**Table of distance to the site's neighbours and maximum gap near the Fermi level for point defects in crystals that contain sulfur**

Using VASP 6.6.1 with r2SCAN, the distance to the site's neighbours and maximum gap near the Fermi level were calculated for 7 point defects in crystals that contain sulfur. The table shows the results.

```
crystal,crystal structure,defect,mean distance to neighbours (Å),max. gap near the Fermi level (eV)
CuCSN,P6_3mc,"O-doped, cell of 32 atoms",1.2110,1.5
MgCdHgS3,P3m1,"Ga-doped, cell of 24 atoms",2.3132,1.2
Mg3SeS2,P3m1,"P-doped, cell of 24 atoms",2.5401,2.8
Li3SbS3,R-3,"Mg-doped, cell of 28 atoms",2.6510,2.1
Cd6Se5S,Cm,10% Cl,2.7970,1.0
Pb4Se3S,P4/mmm,12.5% Au,3.0386,0.6
Pb4SeS3,Pmmm,"I-doped, cell of 32 atoms",3.2345,0.5
```

Looking at the maximum gap near the Fermi level column, the largest value belongs to P-doped Mg3SeS2 (2.8 eV) and the smallest to I-doped Pb4SeS3 (0.5 eV). On the whole, the maximum gap near the Fermi level is smaller where the distance to the site's neighbours is larger. P-doped Mg3SeS2 goes against this tendency. Its distance to the site's neighbours is larger than that of O-doped CuCSN (2.5401 Å against 1.2110 Å), yet its maximum gap near the Fermi level, 2.8 eV, is larger than the 1.5 eV of O-doped CuCSN. Compare Mg-doped Li3SbS3 and Ga-doped MgCdHgS3 as well. The distance to the site's neighbours of Mg-doped Li3SbS3 (2.6510 Å) is larger than that of Ga-doped MgCdHgS3 (2.3132 Å), while the maximum gap near the Fermi level of Mg-doped Li3SbS3 is larger, with 2.1 eV against 1.2 eV.